This entry records calculated maximum shift of a host atom and outward shift of the neighbours for 8 point defects in crystals that contain oxygen. All values were obtained with PET-MAD-S 1.6 as implemented in UPET 0.3.1.

```
crystal    crystal structure                                               defect  max. shift of a host atom (Å)  mean outward shift of neighbours (Å)
NaPd3O4                Pm-3n                  Pd-on-Na antisite, cell of 32 atoms                          0.128                                 −0.13
AlInCu2O4              P-3m1  O vacancy (next to 3 Al and 1 Cu), cell of 31 atoms                          0.459                                 −0.11
Ba2ScPbO6              Fm-3m                  Sc-on-Ba antisite, cell of 30 atoms                          0.940                                 −0.09
HfTiO4               P-42_1m                  Ti-on-Hf antisite, cell of 24 atoms                          0.178                                 −0.08
Ba2TiNbO6             P4/mmm                         Ba vacancy, cell of 39 atoms                          0.217                                  0.04
CaCuO2                P4/mmm                         Cu vacancy, cell of 31 atoms                          0.113                                  0.11
AgO                   I4_1/a           Ag vacancy (2-fold site), cell of 31 atoms                          0.221                                  0.14
CsW3O9                P6/mmm                          W vacancy, cell of 25 atoms                          0.852                                  0.44
```

The largest maximum shift of a host atom in the table belongs to the Sc-on-Ba antisite in Ba2ScPbO6, at 0.940 Å. The smallest belongs to the Cu vacancy in CaCuO2, at 0.113 Å. No clear relation between the outward shift of the neighbours and the maximum shift of a host atom is apparent in this table.